# Screening of crystals of space group P2/m: formation energy, minimum direct gap and lattice parameter a

Listed below are the formation energy, minimum direct gap and lattice parameter a of 8 crystals of space group P2/m, as obtained from calculations at the rev-vdW-DF2 level with Quantum ESPRESSO. The mean atomic mass requires no calculation of the kind reported here, since it is fixed by the chemical formula.

| crystal | formation energy (eV/atom) | minimum direct gap (eV) | a (Å) | mean atomic mass (u) |
|---|---|---|---|---|
| SnPbI4 | -0.87 | 1.9 | 7.039 | 138.9 |
| CdPbI4 | -0.87 | 2.4 | 6.955 | 137.9 |
| TiPtS4 | -0.90 | 0.5 | 5.606 | 61.9 |
| HfPtS4 | -1.02 | 0.9 | 5.740 | 83.6 |
| CdPbBr4 | -1.10 | 2.9 | 6.293 | 106.5 |
| SnPbCl4 | -1.20 | 2.5 | 5.714 | 78.0 |
| CdPbCl4 | -1.24 | 3.5 | 5.782 | 76.9 |
| Hf3TiS8 | -1.67 | 0.7 | 5.808 | 70.0 |

The data suggest a general tendency: where the lattice parameter a is larger, the mean atomic mass is usually higher too. An exception is Hf3TiS8. Its lattice parameter a (5.808 Å) is larger than that of HfPtS4 (5.740 Å), yet its mean atomic mass, 70.0 u, is lower than the 83.6 u of HfPtS4. Taking separately the 5 crystals that contain lead, one finds a mean lattice parameter a of 6.357 Å for them and of 5.718 Å for the rest.